Here are 12 crystals that contain bismuth with their mean nearest-neighbour distance, elastic constant C13 and elastic constant C11. The values were calculated with SevenNet-0, using SevenNet. Keep in mind that calculations like these don't tell us whether all of these crystals can actually be made. Some of them exist only on paper.

| crystal | structure | mean nearest-neighbour distance (Å) | C13 (GPa) | C11 (GPa) |
|---|---|---|---|---|
| AlRuBi2O6 | P4/mmm | 2.077 | 150.6 | 231.4 |
| LaFe2BiO6 | R3 | 2.085 | 51.1 | 199.3 |
| La2AlBiO6 | P4/mmm | 2.129 | 79.0 | 173.1 |
| InNi2AuBi | P3m1 | 2.639 | 73.5 | 132.8 |
| KBiO2 | R-3m | 2.544 | 31.7 | 112.8 |
| YPtBi | P4_2/mmc | 2.951 | 75.1 | 108.6 |
| CuBiC2O6 | R-3 | 1.504 | 53.7 | 95.3 |
| Li3LaBiP | P3m1 | 2.710 | 31.9 | 84.3 |
| NaBi | P4/mmm | 3.421 | 9.7 | 54.6 |
| KBiTe2 | R-3m | 3.288 | 18.0 | 41.3 |
| Na6BiAs | P-6m2 | 3.044 | 9.0 | 24.7 |
| Hg2BiI | P3m1 | 2.947 | 25.0 | 15.4 |

On the whole, the elastic constant C11 goes up with the elastic constant C13: where the elastic constant C13 is higher, the elastic constant C11 is mostly higher too. An example that does not fit is YPtBi, whose elastic constant C13 of 75.1 GPa is higher than the 51.1 GPa of LaFe2BiO6, while its elastic constant C11, at 108.6 GPa, is lower than the 199.3 GPa of LaFe2BiO6.

Likewise, CuBiC2O6 has a higher elastic constant C13 than KBiO2 (53.7 GPa and 31.7 GPa), but the elastic constant C11 of CuBiC2O6 is lower than that of KBiO2, with 95.3 GPa against 112.8 GPa. If you separate out the 5 crystals that contain oxygen, their mean elastic constant C11 is 162.4 GPa, compared with 66.0 GPa for the rest. Of the crystals in the table, AlRuBi2O6 has the highest elastic constant C11 (231.4 GPa) and Hg2BiI the lowest elastic constant C11 (15.4 GPa).